### Calculated effective hole mass, band gap and mean nearest-neighbour distance of crystals of space group R3c

Each of the 11 crystals of space group R3c below is given with its effective hole mass, band gap and mean nearest-neighbour distance. These were calculated with PBE in VASP.

\begin{tabular}{lrrr}
\hline
crystal & hole mass (mₑ) & band gap (eV) & mean nearest-neighbour distance (Å) \\
\hline
AlFeO3 & 2.5 & 0.3 & 1.909 \\
CrCoO3 & 3.5 & 0.3 & 1.930 \\
LiVS3 & 0.7 & 0.4 & 2.239 \\
LiSbS3 & 0.8 & 0.5 & 2.505 \\
NaTaS3 & 0.9 & 1.1 & 2.413 \\
AlInS3 & 0.7 & 1.4 & 2.443 \\
AlGaS3 & 0.6 & 1.4 & 2.398 \\
CrGaO3 & 3.0 & 1.5 & 1.954 \\
ZrCdO3 & 2.3 & 2.5 & 2.107 \\
ScInO3 & 1.8 & 2.7 & 2.095 \\
KSn4P3O12 & 2.2 & 3.8 & 1.737 \\
\hline
\end{tabular}

In general, the larger the mean nearest-neighbour distance, the smaller the effective hole mass. LiSbS3 and AlGaS3 go against this. The mean nearest-neighbour distance of LiSbS3 is larger, 2.505 Å against 2.398 Å. Yet its effective hole mass is larger, 0.8 mₑ against 0.6 mₑ. CrGaO3 against KSn4P3O12 is a further exception. For CrGaO3 the mean nearest-neighbour distance is 1.954 Å, for KSn4P3O12 it is 1.737 Å, so CrGaO3 has the larger mean nearest-neighbour distance. The effective hole mass of CrGaO3 is 3.0 mₑ, which is larger than 2.2 mₑ.

Band gaps from PBE are usually smaller than measured ones.